Films with (100) faces that contain phosphorus and their ionisation energy, electron affinity, surface energy and band gap

Below are ionisation energy, electron affinity, surface energy and band gap of 20 films with (100) faces that contain phosphorus, calculated with PBEsol using Quantum ESPRESSO 7.5.

```
crystal          crystal structure    film  ionisation energy (eV)  electron affinity (eV)  surface energy (J/m²)  band gap (eV)
LiMnPO4(100)                   I-4   4.8 Å                    4.57                    2.35                   0.41            2.2
In3AsPN(100)                  Imm2   4.0 Å                    4.72                    4.35                   0.52            0.4
Ga2InSbP2(100)               I-4m2   4.1 Å                    4.77                    3.99                   0.54            0.8
In5SbAs2P2(100)              I-4m2   8.6 Å                    4.75                    4.07                   0.54            0.7
Ga2InAs2P(100)                Imm2   4.0 Å                    5.25                    3.83                   0.54            1.4
AlGa4As4P(100)               I-4m2   4.0 Å                    5.35                    3.85                   0.61            1.5
Ga2AsP(100)                 Pmn2_1   3.9 Å                    5.40                    3.76                   0.62            1.6
Al3Sb2P(100)                Cmc2_1  12.5 Å                    5.16                    4.00                   0.62            1.2
Al4InAs2P3(100)               Imm2   4.0 Å                    5.56                    3.81                   0.70            1.8
AlIn2P3(100)                  Imm2   8.1 Å                    5.43                    4.09                   0.76            1.3
Al2BP3(100)                  I-4m2   3.6 Å                    5.29                    3.98                   0.78            1.3
AlGa2P2N(100)                 Imm2   3.6 Å                    5.20                    4.13                   0.78            1.1
GaAlP2(100)                 Pmn2_1   7.7 Å                    5.72                    3.92                   0.84            1.8
GaPO4(100)                     I-4   7.4 Å                    8.57                    5.35                   0.90            3.2
Al2Ga2InP5(100)              I-4m2   5.9 Å                    5.29                    5.13                   0.93            0.2
AlGa2P3(100)                    C2   5.8 Å                    5.46                    5.09                   1.02            0.4
Al4GaP5(100)                  Imm2   5.8 Å                    5.57                    5.24                   1.04            0.3
ZnBeGeSnP4(100)                I-4  13.5 Å                    5.01                    4.86                   1.08            0.2
AlPO4(100)                     I-4  10.1 Å                    8.38                    4.45                   1.09            3.9
Al5As4P(100)                   I-4  13.4 Å                    4.82                    4.48                   1.39            0.3
```

On the whole, electron affinity follows surface energy: where the surface energy is higher, the electron affinity tends to be larger. Al4InAs2P3(100) and In3AsPN(100) go against this: Al4InAs2P3(100) has the higher surface energy of the two (0.70 J/m² against 0.52 J/m²), yet its electron affinity is smaller, 3.81 eV against 4.35 eV. Another case runs against the tendency. The surface energy of AlPO4(100) (1.09 J/m²) is higher than that of GaPO4(100) (0.90 J/m²), whereas the electron affinity of AlPO4(100) (4.45 eV) is smaller than the electron affinity of GaPO4(100) (5.35 eV). Averaged over the 3 crystals that contain antimony, the surface energy is 0.57 J/m². The remaining crystals average 0.82 J/m².